**Table of surface energy, electron affinity and ionisation energy for films with (11-20) faces that contain oxygen**

Unnamed-code calculations at the PBE level provide the surface energy, electron affinity and ionisation energy listed here for 7 films with (11-20) faces that contain oxygen.

| crystal | crystal structure | film | surface energy (J/m²) | electron affinity (eV) | ionisation energy (eV) |
|---|---|---|---|---|---|
| InCuO2(11-20) | R3m | 5.2 Å | 0.644 | 4.499 | 4.5 |
| La2AlFeO6(11-20) | R-3 | 5.5 Å | 0.810 | 3.950 | 4.4 |
| SrCeO3(11-20) | P3m1 | 5.8 Å | 0.820 | 2.335 | 4.2 |
| In2CO(11-20) | R3m | 7.4 Å | 0.870 | 4.699 | 4.8 |
| AlGaCu2O4(11-20) | P-3m1 | 5.9 Å | 0.936 | 3.892 | 4.9 |
| MgAlInO4(11-20) | R3m | 8.3 Å | 1.133 | 3.910 | 5.7 |
| Al2O3(11-20) | R-3c | 9.6 Å | 1.895 | 3.687 | 6.9 |

The table shows a tendency for a higher surface energy to go along with a higher ionisation energy. Against the tendency, SrCeO3(11-20) has a higher surface energy than InCuO2(11-20) (0.820 J/m² against 0.644 J/m²) and still an ionisation energy that is lower, 4.2 eV against 4.5 eV. A mean surface energy of 1.194 J/m² is found for the 4 crystals that contain aluminium, against 0.778 J/m² for the others.